Debye temperature, Young's modulus and density in crystals of space group Pm-3m

This table covers 8 crystals of space group Pm-3m. For each, it gives the Debye temperature, Young's modulus and density. We calculated them with PET-OMAD-S in UPET.

\begin{tabular}{lrrr}
\hline
crystal & elastic Debye temperature (K) & Young's modulus (GPa) & density (g/cm³) \\
\hline
RbK3I4 & 117 & 13.39 & 3.32 \\
Rb4ICl3 & 152 & 18.80 & 3.04 \\
Ta3InC & 270 & 157.51 & 14.06 \\
Na4H3I & 278 & 28.52 & 2.06 \\
Ti3PbB & 398 & 174.35 & 7.48 \\
Mg8Si3Sn & 444 & 86.33 & 2.49 \\
Li4HCl3 & 478 & 58.56 & 1.87 \\
TaNb3C4 & 566 & 354.75 & 9.58 \\
\hline
\end{tabular}

The Debye temperature and the Young's modulus tend to rise together. A higher Debye temperature usually goes with a higher Young's modulus. Li4HCl3 and Ta3InC go against this trend. Li4HCl3 has the higher Debye temperature of the two, 478 K against 270 K. Yet its Young's modulus is lower: 58.56 GPa against 157.51 GPa. Among these crystals, 3 contain iodine. Their mean Young's modulus is 20.24 GPa. For the rest it is 166.30 GPa.